## Volume per atom and density of crystals of two elements

This page collects calculated volume per atom and density for 15 crystals of two elements. The calculations were carried out in the unnamed code at the PBE level. No calculation is needed for the mean atomic mass, which is given by the formula.

<table>
<tr><th>crystal</th><th>structure</th><th>mean atomic mass (u)</th><th>volume per atom (Å³)</th><th>density (g/cm³)</th></tr>
<tr><td>SnPb2</td><td>rutile</td><td>177.7</td><td>39.46</td><td>7.5</td></tr>
<tr><td>Pt2I</td><td>I4/mmm</td><td>172.4</td><td>19.20</td><td>14.9</td></tr>
<tr><td>Tl3Cu</td><td>Cu3Au type</td><td>169.2</td><td>26.22</td><td>10.7</td></tr>
<tr><td>ScOs3</td><td>I4/mmm</td><td>153.9</td><td>15.42</td><td>16.6</td></tr>
<tr><td>CuW2</td><td>Imma</td><td>143.7</td><td>15.46</td><td>15.4</td></tr>
<tr><td>TaRh</td><td>P6_3/mmc</td><td>141.9</td><td>21.49</td><td>11.0</td></tr>
<tr><td>Os2F</td><td>R-3m</td><td>133.2</td><td>13.37</td><td>16.5</td></tr>
<tr><td>LiOs</td><td>R-3m</td><td>98.6</td><td>13.81</td><td>11.9</td></tr>
<tr><td>Cu4W</td><td>P6/mmm</td><td>87.6</td><td>20.92</td><td>7.0</td></tr>
<tr><td>KI</td><td>P2_13</td><td>83.0</td><td>42.74</td><td>3.2</td></tr>
<tr><td>BeTe</td><td>Pbca</td><td>68.3</td><td>23.87</td><td>4.8</td></tr>
<tr><td>TiBr</td><td>zinc blende</td><td>63.9</td><td>26.87</td><td>3.9</td></tr>
<tr><td>Ge3N</td><td>P-4m2</td><td>58.0</td><td>17.95</td><td>5.4</td></tr>
<tr><td>Ga2S</td><td>P-6m2</td><td>57.2</td><td>22.29</td><td>4.3</td></tr>
<tr><td>Na3H2</td><td>P-4m2</td><td>14.2</td><td>29.39</td><td>0.8</td></tr>
</table>

A tendency can be seen for the density to be lower in crystals whose volume per atom is larger. An exception is found for SnPb2 and Ga2S: the volume per atom of SnPb2 is larger (39.46 Å³ against 22.29 Å³), yet its density is higher (7.5 g/cm³ against 4.3 g/cm³). Why SnPb2 is the denser of the two, despite having the larger volume per atom, is explained by its heavier atoms. Its mean atomic mass is 177.7 u, compared with 57.2 u for Ga2S. Density is mean atomic mass over volume per atom, so the mass difference decides the result. A further exception is seen for Tl3Cu and Ge3N, where Tl3Cu has the larger volume per atom (26.22 Å³ vs. 17.95 Å³) while its density, 10.7 g/cm³, is higher than that of Ge3N, 5.4 g/cm³. For Tl3Cu and Ge3N, the ordering in density is set by the atomic masses. The atoms of Tl3Cu are heavier on average (169.2 u against 58.0 u), and this outweighs its larger volume per atom, since density is the ratio of the two. Of all crystals in the table, Os2F has the smallest volume per atom (13.37 Å³) and KI the largest (42.74 Å³). Averaged over the 3 crystals that contain osmium, the volume per atom is 14.20 Å³. For the remaining crystals, the average is 25.49 Å³.